For 11 crystals of space group I-4, the lattice parameter a and effective electron mass given below were calculated at the BEEF-vdW level using VASP 6.6.1.

| crystal | a (Å) | electron mass (mₑ) |
|---|---|---|
| ZnBeGe2N4 | 4.41 | 0.2 |
| HfGe2SnO8 | 4.89 | 0.3 |
| ZrHfGe2O8 | 4.91 | 0.9 |
| MgBeSi2As4 | 5.63 | 0.2 |
| MgBeGe2As4 | 5.71 | 0.2 |
| MgCdGe2P4 | 5.82 | 0.1 |
| MgCuAgSiSe4 | 5.84 | 0.1 |
| MgCdSn2P4 | 5.98 | 0.1 |
| TiAlAgTe4 | 6.35 | 0.8 |
| AlAgSnTe4 | 6.43 | 0.4 |
| ZrAlAgTe4 | 6.46 | 0.7 |

Of all entries, the lattice parameter a is largest for ZrAlAgTe4, at 6.46 Å, and smallest for ZnBeGe2N4, at 4.41 Å. The effective electron mass and the lattice parameter a of these crystals do not appear to be related in any systematic way.